# Calculated Poisson's ratio, formation energy and mean nearest-neighbour distance of crystals of space group Cm

Below are 13 crystals of space group Cm. Their Poisson's ratio, formation energy and mean nearest-neighbour distance come from MACE-MPA-0 calculations run in MACE 0.3.16. The mean atomic mass is not a calculated result. It follows directly from the formula.

| crystal | Poisson's ratio | formation energy (eV/atom) | mean atomic mass (u) | mean nearest-neighbour distance (Å) |
|---|---|---|---|---|
| Li3Al2GaO6 | 0.28 | -2.4030 | 20.0 | 1.80 |
| YScC3N6 | 0.34 | -0.8056 | 23.1 | 1.41 |
| Sc2SiSnO7 | 0.33 | -2.9253 | 31.7 | 1.83 |
| MgZnCd2O4 | 0.38 | -1.6353 | 47.3 | 2.05 |
| BaSr3Cu4O8 | 0.30 | -1.8240 | 48.9 | 2.07 |
| Ca5MgSe6 | 0.41 | -1.6795 | 58.2 | 2.75 |
| ZrHf2TiN4 | 0.28 | -1.7756 | 69.0 | 2.22 |
| Ga12BiSb4AsP6 | 0.29 | -0.2228 | 74.7 | 2.45 |
| La2Al6AuPt | 0.27 | -0.7718 | 83.2 | 2.64 |
| Cs4Si2As3P | 0.34 | -0.4787 | 84.4 | 2.83 |
| Ge2Sn2TeSe3 | 0.28 | -0.2923 | 93.4 | 2.78 |
| AlGa2InSb4 | 0.29 | -0.1477 | 96.0 | 2.70 |
| GaInBiAs | 0.33 | -0.0918 | 117.1 | 2.64 |

There is no clear connection here between the Poisson's ratio and the mean atomic mass.